Shear modulus and density in crystals that contain nitrogen

The shear modulus and density of 14 crystals that contain nitrogen follow. They were calculated with MACE 0.3.16, using MACE-MPA-0.

```
crystal     structure  shear modulus (GPa)  density (g/cm³)
HgSiPN           P3m1                   27              6.4
Si3Pb3N8          P-6                   34              6.7
AlCdNO         Pmc2_1                   48              5.4
Sc2AlGaN4         I-4                   49              3.9
ScAlIn2N4         I-4                   53              5.2
Ta2VN3            P-6                   68             12.0
Ta2MoN3            P3                   69             12.4
Ti2NbMoN4      P4/mmm                   90              7.0
Ta4Ru2N3         C2/m                   90             14.1
ZrHfMoN3         I4mm                  108              9.8
Ti3Al2MoN2       P3m1                  111              5.1
Sc4GaN5          I4/m                  132              4.8
Sc5InN6          C2/m                  138              5.0
Zr2Hf2CN3       P-3m1                  140             10.0
```

The highest shear modulus belongs to Zr2Hf2CN3, at 140 GPa. The lowest shear modulus belongs to HgSiPN, at 27 GPa. No consistent relation between the density and the shear modulus appears in this set.